# Films with (001) faces that contain oxygen and their band gap, ionisation energy and electron affinity

Calculated values of band gap, ionisation energy and electron affinity are reported here for 14 films with (001) faces that contain oxygen. They were obtained with VASP at the HSE06 level. Structural relaxation had been carried out with PBEsol before the present calculations.

```
crystal       crystal structure                     film  band gap (eV)  ionisation energy (eV)  electron affinity (eV)
GeSnO4(001)              P2_1/c                    4.9 Å            2.4                   8.511                    6.08
SiGeO4(001)             P-42_1m                   11.2 Å            2.8                   7.733                    4.97
TiGe2O6(001)                 C2                    5.8 Å            4.2                   8.287                    4.09
GeO2(001)                rutile                    7.2 Å            2.3                   8.353                    6.05
TiO2(001)                P2_1/c                    4.9 Å            4.3                   8.483                    4.15
LiAlO2(001)            P4_12_12                   11.0 Å            5.5                   7.510                    2.01
Sc2SnO5(001)                  –   10 Å, O at the surface            4.8                   6.452                    1.66
CaO(001)                      –  14 Å, Ca at the surface            4.0                   5.052                    1.08
La2O3(001)                P-3m1                   12.1 Å            5.3                   6.430                    1.09
MnWO4(001)                 P2/c                    5.0 Å            4.1                   7.318                    3.26
Sb2O3(001)                 Pccn                   10.8 Å            2.9                   6.019                    3.13
NiWO4(001)                 P2/c                    7.4 Å            3.2                   7.872                    4.67
TeO2(001)              P4_32_12                    7.4 Å            4.6                   6.957                    2.33
AlPO4(001)                 P2_1                    4.5 Å            7.4                   9.627                    2.23
```

As a rule, though not in every case, the ionisation energy is higher for crystals whose electron affinity is larger. SiGeO4(001) and AlPO4(001) provide a counterexample. The electron affinity of SiGeO4(001) is larger (4.97 eV against 2.23 eV), but the ionisation energy of SiGeO4(001) is lower (7.733 eV against 9.627 eV).